**Calculated electron affinity and ionisation energy of films that contain nitrogen**

Here are the electron affinity and ionisation energy I calculated for 6 films that contain nitrogen, using vdW-DF2 as implemented in SIESTA. Before these calculations, the structures were relaxed with PBEsol.

```
crystal          crystal structure                    film  electron affinity (eV)  ionisation energy (eV)
GaInN2(11-20)                 P3m1                   6.7 Å                   4.846                     5.8
AlGaInN3(11-20)               P3m1                   6.5 Å                   4.520                     5.7
ScAlIn2N4(110)                   –  9 Å, Al at the surface                   4.368                     4.5
GaN(10-10)                wurtzite                   8.3 Å                   4.302                     5.9
ScInN2(110)                      –  9 Å, Sc at the surface                   3.956                     4.0
ScN(001)                 rock salt                  11.2 Å                   3.576                     3.7
```

The electron affinity follows the ionisation energy fairly well, in the sense that crystals whose ionisation energy is higher mostly have a larger electron affinity too. GaN(10-10) and AlGaInN3(11-20) go against the trend. With an ionisation energy of 5.9 eV, GaN(10-10) lies above AlGaInN3(11-20) at 5.7 eV, while its electron affinity is smaller, at 4.302 eV against 4.520 eV. GaN(10-10) comes out with the highest ionisation energy in the table (5.9 eV), and ScN(001) with the lowest ionisation energy (3.7 eV).